For each of 12 crystals that contain sulfur, Debye temperature and formation energy are given. These were obtained with PET-OMat-S+D3(BJ), run in UPET.

| crystal | elastic Debye temperature (K) | formation energy (eV/atom) |
|---|---|---|
| Mg5ZnHg2Se4S4 (P1) | 224.3 | -0.97 |
| Y2ZnS4 (spinel) | 315.3 | -1.80 |
| Ga3InS6 (P1) | 287.5 | -0.74 |
| Sb4Te3S3 (C2/m) | 193.8 | -0.19 |
| Cd4Te2SeS (Pmm2) | 165.8 | -0.46 |
| Lu2HgS4 (spinel) | 224.3 | -1.64 |
| Cd8TeSe6S (F-43m) | 173.8 | -0.53 |
| Na3SbS3 (R3c) | 280.9 | -1.00 |
| Cd4TeSeS2 (I-42m) | 177.3 | -0.55 |
| Mg3TeSeS (P3m1) | 224.0 | -1.14 |
| ZnHgS2 (P3m1) | 220.7 | -0.50 |
| Sr4Se3S (Pm-3m) | 280.9 | -2.16 |

Of all entries, Sb4Te3S3 has the highest formation energy (-0.19 eV/atom) and Sr4Se3S the lowest (-2.16 eV/atom). A higher formation energy mostly goes with a lower Debye temperature here. Compare Ga3InS6 (formation energy -0.74 eV/atom, Debye temperature 287.5 K) with Lu2HgS4 (formation energy -1.64 eV/atom, Debye temperature 224.3 K). Ga3InS6 has the higher formation energy, yet the higher Debye temperature. One more exception concerns Sb4Te3S3 and Cd8TeSe6S. The formation energy is higher for Sb4Te3S3 (-0.19 eV/atom) than for Cd8TeSe6S (-0.53 eV/atom), while the Debye temperature of Sb4Te3S3 (193.8 K) is higher than that of Cd8TeSe6S (173.8 K). Averaged over the 5 crystals that contain tellurium, the formation energy is -0.57 eV/atom. Over the remaining crystals it is -1.26 eV/atom.

These calculations do not establish that every crystal listed can be made. Some of them exist only on paper.